For 9 crystals of space group P3m1 that contain carbon, the density of states near the Fermi level and lattice parameter a listed here come from calculations with rev-vdW-DF2, carried out in VASP 6.6.1. The mean atomic mass listed in the table is not a result of the calculations. It follows directly from the chemical formula.

| crystal | DOS within 0.2 eV of the Fermi level (states/eV per atom) | a (Å) | mean atomic mass (u) |
|---|---|---|---|
| Ge2SnC | 0.4 | 3.20 | 69 |
| NbSi3Ge2C2 | 0.4 | 3.02 | 43 |
| HfSi3SnC3 | 0.3 | 3.16 | 52 |
| HfC | 0.3 | 3.20 | 95 |
| SiSn3C2 | 0.3 | 3.31 | 68 |
| Ge3Sn2C3 | 0.3 | 3.00 | 61 |
| SiPb3C2 | 0.3 | 3.37 | 112 |
| SiGe3C2 | 0.3 | 3.11 | 45 |
| Ge2Sn3C | 0.3 | 3.54 | 86 |

The largest lattice parameter a in the table belongs to Ge2Sn3C, at 3.54 Å, while Ge3Sn2C3 sits at the other end with 3.00 Å. In most cases, the crystals with the higher mean atomic mass are also the ones with the larger lattice parameter a. The comparison between Ge3Sn2C3 and SiGe3C2 breaks the pattern. The mean atomic mass is 61 u for Ge3Sn2C3 and 45 u for SiGe3C2, but the lattice parameter a of Ge3Sn2C3, 3.00 Å, is smaller than the 3.11 Å found for SiGe3C2.